The net spin moment per atom and degree of spin polarisation near the Fermi level of 15 crystals of two elements were calculated with PBEsol in Elk 10.4.9, and the results are collected in the following table. Before these calculations, the structures were relaxed with PBE, a different method.

| crystal | structure | net moment per atom (μB) | degree of spin polarisation (%) |
|---|---|---|---|
| Co2Si | antifluorite | 0.184 | 41 |
| CrH2 | fluorite | 0.231 | 8 |
| TiS | zinc blende | 0.312 | 38 |
| CeY | R-3m | 0.377 | 37 |
| MnZn3 | Cu3Au type | 0.664 | 30 |
| ErH2 | fluorite | 0.810 | 90 |
| TmN | rock salt | 0.941 | 93 |
| FeCu2 | fluorite | 0.981 | 62 |
| MnPt3 | Cu3Au type | 1.057 | 25 |
| MnNi3 | Cu3Au type | 1.167 | 8 |
| FeNi | CsCl type | 1.761 | 79 |
| MnRh | CsCl type | 2.040 | 80 |
| FeRh | CsCl type | 2.110 | 79 |
| MnNi | CsCl type | 2.194 | 60 |
| MnS | rock salt | 2.207 | 9 |

Sorting the crystals by degree of spin polarisation near the Fermi level leaves the net spin moment per atom scattered, so within this table the two are not clearly related. Among the crystals, 3 contain nickel. Their mean net spin moment per atom is 1.707 μB, against 0.993 μB for the others. Of all the crystals in the table, MnS has the largest net spin moment per atom, 2.207 μB, and Co2Si the smallest, 0.184 μB.